Maximum atomic spin moment and mean nearest-neighbour distance in a set of films that contain sulfur

Below are the maximum atomic spin moment and mean nearest-neighbour distance of 6 films that contain sulfur. We calculated them with PBEsol, using VASP.

```
crystal,crystal structure,film,max. spin moment of an atom (μB),mean nearest-neighbour distance (Å)
V2Te2S(11-20),P-6m2,5.6 Å,0.49,2.38
V4GaS8(001),F-43m,4.8 Å,0.70,2.27
CsCoCuS2(100),I-4m2,3.8 Å,0.86,2.38
Ce2TeS(001),–,"12 Å, S at the surface",1.17,2.92
NaCrS2(11-20),R-3m,5.3 Å,2.84,2.39
EuPb2S3(001),–,"9 Å, Pb at the surface",6.52,2.85
```

Crystals with a larger maximum atomic spin moment tend to have a larger mean nearest-neighbour distance as well. The rule is not strict. Compare V4GaS8(001) and V2Te2S(11-20). V4GaS8(001) has the larger maximum atomic spin moment, 0.70 μB against 0.49 μB. But its mean nearest-neighbour distance, 2.27 Å, is smaller than the 2.38 Å of V2Te2S(11-20). Of all the crystals here, Ce2TeS(001) has the largest mean nearest-neighbour distance: 2.92 Å. At the other end sits V4GaS8(001), with 2.27 Å.